Calculations with HLE17 in VASP 6.6.1 supplied the minimum direct gaps of the 12 crystals that contain magnesium shown in the table. The calculations start from structures that had already been relaxed with r2SCAN. The mean atomic mass is given by the composition alone and requires no calculation of the crystal.

```
crystal	mean atomic mass (u)	minimum direct gap (eV)
Mg2Cd2HgTe5 (R3m)	111.20	1.06
Mg2ZnCd2Te5 (R3m)	97.68	1.75
MgCdSe2 (P-4m2)	73.66	2.44
MgZnHgS3 (P3m1)	64.41	1.78
Ca2MgSe3 (P-3m1)	56.90	3.56
MgCdS2 (P-4m2)	50.21	3.16
MgSb2O6 (P-42_1m)	40.42	0.32
MgGeO3 (Cmcm)	28.99	3.30
MgO (rock salt)	20.15	5.64
Mg2C3 (Pnnm)	16.93	3.11
MgC2 (rutile)	16.11	3.65
MgCN2 (P6_3/mmc)	16.08	4.57
```

A larger minimum direct gap tends to go with a lower mean atomic mass, although not in every case. One departure from the trend concerns MgCdSe2 and MgSb2O6. The minimum direct gap is 2.44 eV for MgCdSe2 and 0.32 eV for MgSb2O6, while the mean atomic mass is 73.66 u and 40.42 u respectively, so the mean atomic mass of MgCdSe2 is higher. Another counterexample is Ca2MgSe3, whose minimum direct gap is larger than that of Mg2C3 (3.56 eV against 3.11 eV), while its mean atomic mass, at 56.90 u, is higher than the 16.93 u of Mg2C3.